Computed mean nearest-neighbour distance, effective hole mass and formation energy of crystals that contain molybdenum

This table lists the mean nearest-neighbour distance, effective hole mass and formation energy of 12 crystals that contain molybdenum, as calculated with PBE+D3(BJ) in VASP.

```
crystal       structure  mean nearest-neighbour distance (Å)  hole mass (mₑ)  formation energy (eV/atom)
Mo3SeS5              Cm                                2.412           0.712                       −0.95
W3MoTe2S6            Pm                                2.453           0.842                       −0.72
W3MoO8            P-6m2                                2.047           0.494                       −1.90
W2Mo2Te5SeS2         Pm                                2.568           1.503                       −0.39
W3MoS8             Pmm2                                2.404           0.665                       −0.96
W3MoTeS7             Cm                                2.426           0.764                       −0.84
W2Mo2Se5S3           Pm                                2.455           0.859                       −0.75
WMoS4                Cm                                2.401           0.666                       −0.98
Mo4SeS7              Cm                                2.408           0.732                       −0.96
Mo4Te2Se5S           Pm                                2.529           1.135                       −0.59
WMo3Se2S6            Cm                                2.421           0.759                       −0.91
Mo2TeSeS2            Cm                                2.476           0.843                       −0.72
```

Of all entries, W2Mo2Te5SeS2 has the highest formation energy, at −0.39 eV/atom, and W3MoO8 the lowest, at −1.90 eV/atom. In most cases, the crystals whose formation energy is higher also have a larger mean nearest-neighbour distance. Compared with W2Mo2Se5S3, W3MoTe2S6 has the higher formation energy (−0.72 eV/atom against −0.75 eV/atom), yet its mean nearest-neighbour distance, at 2.453 Å against 2.455 Å, is smaller.